### Gap between filled and empty levels and distance to the site's neighbours for a set of point defects in crystals that contain calcium

For 10 point defects in crystals that contain calcium, we calculated the gap between filled and empty levels and distance to the site's neighbours with r2SCAN, using the unnamed plane-wave code, and collect the results in the following table.

```
crystal,crystal structure,defect,gap between filled and empty levels (eV),mean distance to neighbours (Å)
Ca2AsH,P4/mmm,"S-doped, cell of 32 atoms",0.000,3.077
CaPdBN,P4/nmm,"Sr-doped, cell of 64 atoms",0.000,2.686
CaF2,fluorite,25% Ba,7.178,2.573
Ca3Zn2Cu2P4,P-3m1,"Sb-doped, cell of 33 atoms",0.056,2.517
CaAl2O4,P2_1/m,"Sr-doped, cell of 28 atoms",5.582,2.493
CaMoO4,I4_1/a,"Sc-doped, cell of 48 atoms",0.000,2.275
CsCaH3,R-3m,"Lu-doped, −1% biaxial strain in the (111) plane, cell of 35 atoms",0.000,2.125
CaV2O5,Pmmn,"S-doped, cell of 32 atoms",0.655,2.073
CaV2O6,C2/m,"Ta-doped, cell of 27 atoms",3.111,1.931
Ca2AuN,Cmcm,6.25% Ti,0.000,1.849
```

Among the crystals in the table, S-doped Ca2AsH has the largest distance to the site's neighbours (3.077 Å) and Ca2AuN with 6.25% Ti has the smallest distance to the site's neighbours (1.849 Å). We find no clear connection between the distance to the site's neighbours and the gap between filled and empty levels for these crystals. The distance to the site's neighbours hardly distinguishes Sb-doped Ca3Zn2Cu2P4 (2.517 Å) from Sr-doped CaAl2O4 (2.493 Å), but the gap between filled and empty levels does: 0.056 eV against 5.582 eV.